The table lists change in volume per atom and distance to the site's neighbours for 11 tin-doped crystals, calculated with MACE-MPA-0 in MACE.

\begin{tabular}{lrrrr}
\hline
crystal & crystal structure & defect & change in volume (\%) & mean distance to neighbours (Å) \\
\hline
ScInN2 & P3m1 & Sn-doped, −1\% biaxial strain in the (0001) plane, cell of 36 atoms & 0.5 & 2.101 \\
Ga3InN4 & P3m1 & Sn-doped, cell of 32 atoms & 2.2 & 2.092 \\
InP & rock salt & Sn-doped, cell of 54 atoms & 1.4 & 2.986 \\
Co3Si & P6\_3/mmc & Sn-doped, cell of 24 atoms & 3.8 & 2.591 \\
LaInCu2O4 & C2/m & Sn-doped, cell of 32 atoms & -0.6 & 2.154 \\
GaInO3 & R3c & Sn-doped, cell of 40 atoms & 0.5 & 2.129 \\
In2AsP & R-3m & Sn-doped, cell of 28 atoms & 2.8 & 3.078 \\
Al4C3 & R-3m & Sn-doped, cell of 28 atoms & 2.9 & 2.080 \\
AlInSbAs & P3m1 & Sn-doped, cell of 36 atoms & 0.0 & 2.729 \\
InCuO2 & R-3m & Sn-doped, cell of 28 atoms & -0.6 & 2.134 \\
TiO2 & Pnma & Sn-doped, cell of 24 atoms & 2.4 & 2.010 \\
\hline
\end{tabular}

The 8 crystals that contain indium have a mean change in volume per atom of 0.8 %, the others one of 3.0 %. Here the change in volume per atom says little about the distance to the site's neighbours.